## Mean nearest-neighbour distance and surface energy across a set of films that contain arsenic

Here we look at 17 films that contain arsenic. For each one, the table gives the mean nearest-neighbour distance and surface energy, calculated with MACE-MPA-0 using MACE 0.3.16.

```
crystal,crystal structure,film,mean nearest-neighbour distance (Å),surface energy (J/m²)
Ga2AsN(11-20),P3m1,7.3 Å,2.0536,0.3
InAs(001),rock salt,17.3 Å,2.8244,0.3
Ga3SbAsP(11-20),P3m1,8.2 Å,2.4454,0.5
GaInAs2(100),C2,21.1 Å,2.5324,0.5
Ga4SbAsP2(11-20),R3m,10.2 Å,2.4090,0.5
Al2BSbAs2(100),Imm2,5.8 Å,2.2241,0.5
Al2InAsP2(11-20),P3m1,8.0 Å,2.3898,0.6
Ga5As3P2(11-20),R3m,5.9 Å,2.3979,0.6
B2SbAs(11-20),R3m,7.2 Å,2.0628,0.7
CoCuSbAs(11-20),P3m1,5.7 Å,2.3848,0.8
MoAsP(010),Cmc2_1,22.9 Å,2.3517,0.8
SrAs2O6(11-20),P-31m,9.8 Å,1.8887,0.8
B3SbAs2(100),Imm2,5.2 Å,2.0376,0.8
BaCr2As2(101),I4/mmm,11.5 Å,2.6045,0.9
Fe2As(100),P4/nmm,7.3 Å,2.4658,1.2
NbSiAs(100),P4/nmm,10.4 Å,2.5917,1.9
VAs(100),Pnma,11.7 Å,2.4669,2.0
```

If we compare the surface energy with the mean nearest-neighbour distance, no clear pattern appears. Knowing one of them here does not tell us much about the other. The mean nearest-neighbour distance spans a range from 1.8887 Å for SrAs2O6(11-20) up to 2.8244 Å for InAs(001). These are the smallest and largest values in the table.